**Computed mean nearest-neighbour distance, bulk modulus and density of crystals that contain platinum**

For 9 crystals that contain platinum the mean nearest-neighbour distance, bulk modulus and density were computed with PET-OMAD-S, using UPET, and the results are listed below. Keep in mind that the average atomic mass is simply worked out from the formula and involves no calculation of the crystal.

| crystal | structure | mean nearest-neighbour distance (Å) | mean atomic mass (u) | bulk modulus (GPa) | density (g/cm³) |
|---|---|---|---|---|---|
| TaPt | Pmma | 2.783 | 188 | 253 | 19.61 |
| LaHfPt2 | Amm2 | 2.833 | 177 | 101 | 13.82 |
| InPt3 | Cu3Au type | 2.822 | 175 | 203 | 18.28 |
| Pt6Si2Ge | Cmmm | 2.465 | 144 | 209 | 15.32 |
| BaSrPt2As2 | P-6m2 | 2.765 | 127 | 73 | 8.71 |
| SrPt2Si | P6_222 | 2.548 | 126 | 126 | 10.59 |
| ZnPtTeSe | P4/mmm | 2.678 | 117 | 100 | 9.69 |
| PtIrSi2 | Pmn2_1 | 2.401 | 111 | 207 | 12.75 |
| LiMg2Pt | P6_3/mmc | 2.650 | 63 | 64 | 5.97 |

In most cases, a crystal whose density is higher also has a bulk modulus that is higher. LaHfPt2 and SrPt2Si are a case where the trend breaks. Although LaHfPt2 has the higher density, at 13.82 g/cm³ versus 10.59 g/cm³, its bulk modulus is lower, at 101 GPa versus 126 GPa. TaPt has the highest bulk modulus, at 253 GPa, while LiMg2Pt has the lowest, at 64 GPa.